**A comparison of change in volume per atom and distance to the site's neighbours for point defects in crystals that contain oxygen**

The table below lists the change in volume per atom and distance to the site's neighbours of 12 point defects in crystals that contain oxygen, all of which were calculated with PBEsol in VASP.

```
crystal,crystal structure,defect,change in volume (%),mean distance to neighbours (Å)
VPbO3,P4mm,8.33% N,-1.91,1.6491
TiNi2O4,spinel,25% Al,-1.88,1.8115
Mg4TeO7,F-43m,"Ga-doped, cell of 24 atoms",1.34,1.8584
CrPO4,Cmcm,16.7% Sn,2.66,1.9275
MgZn2O3,P6_3mc,"Ni-doped, cell of 36 atoms",-0.21,1.9579
TiMnO3,R-3,"Nb-doped, cell of 40 atoms",1.04,2.0089
LiNbO3,R3c,25% Ru,0.11,2.0935
NbVO4,Imm2,6.25% F,1.60,2.1308
HfO2,P4_2/nmc,"25% N, −2% biaxial strain in the (001) plane",0.19,2.1697
Mg2ZnCdO4,C2/m,6.25% N,0.42,2.1793
SrO,rock salt,6.25% Ag,-1.56,2.5768
Ba2TaSnO6,P4/mmm,12.5% K,-1.63,2.9741
```

There is no clear link between the change in volume per atom and the distance to the site's neighbours in the data collected here. The two ends of the range of distance to the site's neighbours are Ba2TaSnO6 with 12.5% K, with the largest distance to the site's neighbours of 2.9741 Å, and VPbO3 with 8.33% N, with the smallest distance to the site's neighbours of 1.6491 Å.